Data set: net spin moment per atom and band gap of crystals that contain chromium

For 8 crystals that contain chromium, we report the net spin moment per atom and band gap as obtained from calculations with PBEsol, run in SIESTA 5.4.2. The geometries come from an earlier relaxation with r2SCAN and were kept as they were for the present calculations. The column with the mean atomic mass is taken from the formula of each crystal rather than from the calculations.

| crystal | structure | mean atomic mass (u) | net moment per atom (μB) | band gap (eV) |
|---|---|---|---|---|
| V2CrRh5 | Amm2 | 84 | 0.3 | 0.00 |
| Ti3CrCN3 | Cm | 31 | 0.2 | 0.00 |
| LaCrO3 | Pnma | 48 | 0.6 | 0.69 |
| TiCrSiC3 | P3m1 | 27 | 0.3 | 0.00 |
| CrIn2F4 | I4/mmm | 51 | 0.5 | 0.00 |
| Cr2CdS4 | spinel | 49 | 0.9 | 0.42 |
| MgCr2S4 | spinel | 37 | 0.9 | 0.93 |
| MnCr2S4 | spinel | 41 | 1.6 | 0.33 |

Averaged over the 3 crystals that contain sulfur, the band gap is 0.56 eV. For the remaining crystals the mean is 0.14 eV. The net spin moments per atom and band gaps in the table broadly rise together, so that a crystal with a larger net spin moment per atom usually also has a larger band gap. One departure from this trend is MnCr2S4: its net spin moment per atom of 1.6 μB is larger than that of LaCrO3 (0.6 μB), yet its band gap, 0.33 eV, is smaller than the 0.69 eV of LaCrO3.